For 6 crystals of space group R3m, the degree of spin polarisation near the Fermi level and net spin moment per atom were calculated with LAK in VASP. The values are given below. The calculations used structures previously relaxed with PBE. Unlike the other columns, the mean atomic mass is fixed by the formula.

| crystal | degree of spin polarisation (%) | mean atomic mass (u) | net moment per atom (μB) |
|---|---|---|---|
| ZrRuPb2O6 | 100.00 | 70 | 0.200 |
| Mn2NiAuAs2 | 77.27 | 86 | 1.509 |
| Mn2NiAuSb2 | 76.52 | 102 | 1.506 |
| Mn2NiAuBi2 | 65.98 | 131 | 1.513 |
| MnFe2Co | 47.02 | 56 | 2.561 |
| Mn3GaFe3Si | 21.90 | 54 | 1.851 |

ZrRuPb2O6 has the highest degree of spin polarisation near the Fermi level (100.00 %) and Mn3GaFe3Si the lowest degree of spin polarisation near the Fermi level (21.90 %). Crystals with a larger net spin moment per atom mostly have a lower degree of spin polarisation near the Fermi level. Mn2NiAuAs2 and Mn2NiAuSb2 run against this. Mn2NiAuAs2 has the larger net spin moment per atom (1.509 μB against 1.506 μB), but its degree of spin polarisation near the Fermi level, 77.27 %, is higher than the 76.52 % of Mn2NiAuSb2.